The table below covers 15 crystals that contain zinc and gives the maximum zone-centre phonon frequency without LO shift and mean nearest-neighbour distance of each. PBEsol calculations in VASP supply every value.

```
crystal       structure  max. phonon at Γ, no LO shift (cm⁻¹)  mean nearest-neighbour distance (Å)
ZnO         zinc blende                                 384.5                                1.974
Zn2HgTe3           P3m1                                 184.5                                2.658
ZnGeO3              R-3                                 675.9                                1.904
Zn2CdSe3          I-4m2                                 217.2                                2.481
ZnCN2             I-42d                                2116.1                                1.416
Zn3Hg2TeS4          R3m                                 326.4                                2.405
ZnFeTe2           P-3m1                                 225.6                                2.601
Zn2SiSnO6            R3                                 683.0                                1.867
Zn2Ni3Sn2          C2/m                                 255.0                                2.461
Mg3Zn        Cu3Au type                                 281.6                                3.033
ZnOsO4             P2/c                                 802.1                                1.903
ZnSe        zinc blende                                 209.7                                2.441
HfZnAu2         Heusler                                 129.8                                2.809
Zn4CdTe5            R3m                                 197.3                                2.642
Mg3ZnS4            R-3m                                 388.1                                2.561
```

The data show a tendency for the mean nearest-neighbour distance to fall as the maximum zone-centre phonon frequency without LO shift rises, so crystals with a higher maximum zone-centre phonon frequency without LO shift mostly show a smaller mean nearest-neighbour distance. The tendency does not hold for Mg3Zn and ZnSe. Although Mg3Zn has a higher maximum zone-centre phonon frequency without LO shift (281.6 cm⁻¹, against 209.7 cm⁻¹ for ZnSe), its mean nearest-neighbour distance of 3.033 Å is larger than the 2.441 Å of ZnSe.

One more exception comes from Mg3ZnS4 and Zn3Hg2TeS4. Although Mg3ZnS4 has the higher maximum zone-centre phonon frequency without LO shift, 388.1 cm⁻¹ compared with 326.4 cm⁻¹, its mean nearest-neighbour distance of 2.561 Å is larger than the 2.405 Å of Zn3Hg2TeS4. Mg3Zn has the largest mean nearest-neighbour distance in the table, at 3.033 Å, and ZnCN2 has the smallest, at 1.416 Å.